### Table of surface energy, work function and density of states near the Fermi level for films that contain nitrogen

The table below lists the surface energy, work function and density of states near the Fermi level of 9 films that contain nitrogen. All values were calculated with PBE in Quantum ESPRESSO.

\begin{tabular}{lrrrrr}
\hline
crystal & crystal structure & film & surface energy (J/m²) & work function (eV) & DOS within 0.2 eV of the Fermi level (states/eV per atom) \\
\hline
Ga3AsN2(100) & I-4m2 & 5.3 Å & 0.866 & 4.16 & 0.150 \\
Ta4N5(001) & I4/m & 8.6 Å & 1.507 & 3.06 & 0.356 \\
Zr3CN2(010) & Immm & 6.9 Å & 1.442 & 2.60 & 0.304 \\
HfTiVN3(010) & Imm2 & 8.7 Å & 1.256 & 2.87 & 0.584 \\
Ti2Mo2CN(100) & Imm2 & 4.2 Å & 1.981 & 3.79 & 0.726 \\
Al5As2N3(100) & I-4m2 & 5.3 Å & 1.026 & 4.12 & 0.109 \\
TiMoN(100) & I-4m2 & 6.4 Å & 1.835 & 3.85 & 0.876 \\
HfTi4N5(001) & Immm & 22.9 Å & 2.593 & 3.04 & 0.447 \\
ZrNbCN(110) & P4/mmm & 4.6 Å & 1.284 & 2.85 & 0.432 \\
\hline
\end{tabular}

At the two ends of the range in density of states near the Fermi level are TiMoN(100), with 0.876 states/eV per atom, and Al5As2N3(100), with 0.109 states/eV per atom. Looking down the table, one sees that the density of states near the Fermi level mostly follows the surface energy: crystals with a higher surface energy usually have a higher density of states near the Fermi level. Ta4N5(001) is an exception to this trend: its surface energy is higher than that of HfTiVN3(010) (1.507 J/m² against 1.256 J/m²), yet its density of states near the Fermi level is lower (0.356 states/eV per atom against 0.584 states/eV per atom). The comparison of HfTi4N5(001) with TiMoN(100) gives a further counterexample. The surface energy is higher for HfTi4N5(001) (2.593 J/m²) than for TiMoN(100) (1.835 J/m²), while the density of states near the Fermi level is lower for HfTi4N5(001) (0.447 states/eV per atom) than for TiMoN(100) (0.876 states/eV per atom). Averaged over the 4 crystals that contain titanium, the density of states near the Fermi level is 0.658 states/eV per atom. For the others, the mean is 0.270 states/eV per atom.